Record of density and volume per atom for crystals of space group I-4 that contain tellurium

The table below lists the density and volume per atom of 10 crystals of space group I-4 that contain tellurium, all calculated with PET-MAD-S 1.6+D3(BJ) in UPET.

```
crystal	density (g/cm³)	volume per atom (Å³)
GaInCu2Te4	6.03	28.3
LiGa2AgTe4	5.37	29.6
AlGaAg2Te4	5.66	30.2
GaInAg2Te4	5.95	31.8
AlCdAgHgTe4	6.15	32.4
MgZnCd2Te4	5.29	32.4
MgAg2SnTe4	5.47	33.0
GaInHgTe4	6.41	33.2
Cd5Te4Se	5.75	33.2
GeSnTe4	5.55	35.0
```

No clear tendency linked the volume per atom to the density among these crystals. The density follows from the mean atomic mass and the volume per atom: divide the first, in u, by the second, in Å³, and multiply by 1.6605 to obtain g/cm³. GaInHgTe4 came out with the highest density (6.41 g/cm³), while MgZnCd2Te4 had the lowest density (5.29 g/cm³). Some of these crystals exist only on paper. Calculations of this kind gave no indication whether all of them can be made.